## Point defects in crystals that contain cadmium and their calculated defect formation energy, maximum shift of a host atom and outward shift of the neighbours

Here are 8 point defects in crystals that contain cadmium with their defect formation energy, maximum shift of a host atom and outward shift of the neighbours. Every value comes from an LDA calculation in VASP.

| crystal | crystal structure | defect | defect formation energy (eV) | max. shift of a host atom (Å) | mean outward shift of neighbours (Å) |
|---|---|---|---|---|---|
| Li4Mg3Cd | R-3m | Li vacancy (next to 1 Cd, 6 Li and 7 Mg), cell of 31 atoms | 0.86 | 0.2 | -0.03 |
| Zn3CdHg2Te6 | P3m1 | Hg vacancy (site 1 of 2), cell of 35 atoms | 0.99 | 0.4 | -0.39 |
| Zn5CdTe3S3 | P3m1 | Zn vacancy (site 5 of 5), cell of 35 atoms | 2.41 | 0.9 | 0.15 |
| CdTe | zinc blende | Cd-on-Te antisite, cell of 32 atoms | 2.62 | 0.0 | 0.00 |
| MgZnCd4Se6 | Pm | Se vacancy (site 2 of 6), cell of 23 atoms | 2.70 | 0.7 | -0.30 |
| Mg4CdCuO6 | P2/m | O vacancy (site 1 of 4), cell of 23 atoms | 3.92 | 0.2 | 0.02 |
| Mg2Zn3CdS6 | P3m1 | S vacancy (site 2 of 6), cell of 35 atoms | 4.18 | 0.5 | -0.19 |
| Lu2CdS4 | spinel | Lu vacancy, cell of 27 atoms | 9.34 | 0.2 | 0.02 |

- The Lu vacancy in Lu2CdS4 has the highest defect formation energy in the table, 9.34 eV, while the Li vacancy in Li4Mg3Cd has the lowest, 0.86 eV.
- There is no clear pattern between outward shift of the neighbours and defect formation energy across these crystals.
- Averaged over the 3 crystals that contain sulfur, the defect formation energy is 5.31 eV, against 2.22 eV for the rest.

We treat the defects as neutral, with energies for atoms exchanged with the pure elements.